The table lists ionisation energy, electron affinity and minimum direct gap for 10 films that contain rubidium. All values were calculated with PBE in GPAW 26.7.0. Each crystal structure was first relaxed with PBEsol, then used in these calculations.

```
crystal,crystal structure,film,ionisation energy (eV),electron affinity (eV),minimum direct gap (eV)
CsRbSnF6(11-20),P3m1,12.4 Å,8.00,2.83,5.17
CsRbTiF6(11-20),P3m1,12.1 Å,7.75,3.20,4.55
RbSO2F(001),P2_1/m,6.8 Å,6.04,1.62,4.42
RbLiF2(001),C2/c,7.7 Å,6.04,0.92,5.13
RbKCl2(11-20),R-3m,6.8 Å,5.42,1.52,3.90
Rb2S3(100),Cmc2_1,14.7 Å,4.45,3.06,1.40
RbAuTe(001),Pmma,21.6 Å,3.52,2.03,1.48
RbTiPBr2(11-20),P-6m2,4.2 Å,3.26,2.68,0.58
RbBa2PCl2(11-20),P-6m2,6.7 Å,2.43,2.04,0.44
Rb4PdPtC4(010),C2/m,10.7 Å,1.93,1.41,0.52
```

In most cases, the minimum direct gap is larger when the ionisation energy is higher. This is a tendency, not a law. Not every crystal fits. CsRbTiF6(11-20) has a higher ionisation energy than RbLiF2(001) (7.75 eV against 6.04 eV), but a smaller minimum direct gap (4.55 eV against 5.13 eV).